PBEsol calculations in VASP give the mean nearest-neighbour distance, formation energy, density of states near the Fermi level and density of the 6 crystals of space group P-6m2 listed here.

| crystal | mean nearest-neighbour distance (Å) | formation energy (eV/atom) | DOS within 0.2 eV of the Fermi level (states/eV per atom) | density (g/cm³) |
|---|---|---|---|---|
| Al7Ni | 2.69 | -0.09 | 0.393 | 3.4 |
| Ca3VAs2C | 2.56 | -0.27 | 0.582 | 3.7 |
| TaNbAl6 | 2.77 | -0.20 | 0.474 | 5.7 |
| LaZnNi4 | 2.50 | -0.33 | 0.712 | 8.5 |
| TiW2N3 | 2.15 | -0.91 | 0.366 | 12.8 |
| BaNi4Si2Pb | 2.49 | -0.33 | 0.705 | 7.8 |

Formation energy and mean nearest-neighbour distance tend to rise together, with a higher formation energy mostly paired with a larger mean nearest-neighbour distance. One exception is Al7Ni. Its formation energy is higher than that of TaNbAl6, -0.09 eV/atom against -0.20 eV/atom, but its mean nearest-neighbour distance is smaller, 2.69 Å against 2.77 Å. The mean nearest-neighbour distance is largest for TaNbAl6 and smallest for TiW2N3, at 2.77 Å and 2.15 Å.